Calculated values of effective electron masses for crystals of space group C2/m

The table lists 15 crystals of space group C2/m together with their effective electron masses, calculated with r2SCAN in the unnamed code. The geometries on which these values rest were obtained by relaxation with PBE. Unlike the other columns, the mean atomic mass is obtained from the formula and not from calculation.

| crystal | mean atomic mass (u) | electron mass (mₑ) |
|---|---|---|
| Sc2Ge3Te3Se3 | 84.3 | 0.64 |
| Na2AgBi3S6 | 81.1 | 0.26 |
| KHf2BiO6 | 70.1 | 1.42 |
| NaAuO2 | 63.0 | 0.70 |
| ZnSnO3 | 46.4 | 0.27 |
| Sc3In2N5 | 43.5 | 0.58 |
| YAlN2 | 36.0 | 0.33 |
| Na2CoSnO4 | 36.0 | 0.36 |
| LaLuSc2Al4O12 | 35.2 | 1.28 |
| Sc3Ga2N5 | 34.4 | 0.50 |
| Sc7InN8 | 33.8 | 0.35 |
| Sc7GaN8 | 31.0 | 0.30 |
| Sc7AlN8 | 28.4 | 0.28 |
| NaMnO2 | 27.5 | 1.73 |
| NaCrO2 | 26.7 | 1.60 |

- The mean atomic mass gives no reliable indication of the effective electron mass in this set.
- For Sc7AlN8 0.28 mₑ, Sc7GaN8 0.30 mₑ, Sc7InN8 0.35 mₑ, in which one element moves down its group, each step brings an increase in effective electron mass.
- A mean effective electron mass of 1.05 mₑ is found for the 7 crystals that contain oxygen, and one of 0.41 mₑ for the rest.